Point defects in crystals that contain iridium: distance to the site's neighbours and change in volume per atom

This section collects distance to the site's neighbours and change in volume per atom for 13 point defects in crystals that contain iridium. The values are results of r2SCAN calculations carried out with VASP 6.6.1.

```
crystal      crystal structure                                           defect  mean distance to neighbours (Å)  change in volume (%)
NbIr3               Cu3Au type                                         16.7% Co                             2.73                 -2.82
NiIrSi2                 Pmn2_1                                           25% Cu                             2.55                 -1.39
GaIr                 CsCl type                       Fe-doped, cell of 32 atoms                             2.54                 -0.78
YIr2               cubic Laves                       Cu-doped, cell of 24 atoms                             2.63                 -0.63
PtIrSi2                 Pmn2_1                                           25% Ru                             2.64                 -0.57
SrIr2                 I4_1/amd  12.5% La, −1% biaxial strain in the (001) plane                             3.20                  0.13
ZnIr2B2                 I4/mmm                       Al-doped, cell of 25 atoms                             2.75                  0.23
Hf2Ir                   I4/mcm                                           25% Ag                             2.84                  0.30
Ir3Mo                 P6_3/mmc                                           25% Nb                             2.75                  0.68
Pt2Ir2Si3Ge                 Pm                                         8.33% As                             2.63                  0.73
HfIr3               Cu3Au type                        Y-doped, cell of 32 atoms                             2.84                  0.87
TaIrSi                    Pnma                                           25% Ga                             2.62                  1.38
IrO2                      Pa-3                                          12.5% F                             2.10                  2.02
```

The change in volume per atom ranges from -2.82 % for NbIr3 with 16.7% Co to 2.02 % for IrO2 with 12.5% F. No clear connection between the change in volume per atom and the distance to the site's neighbours can be seen in these data.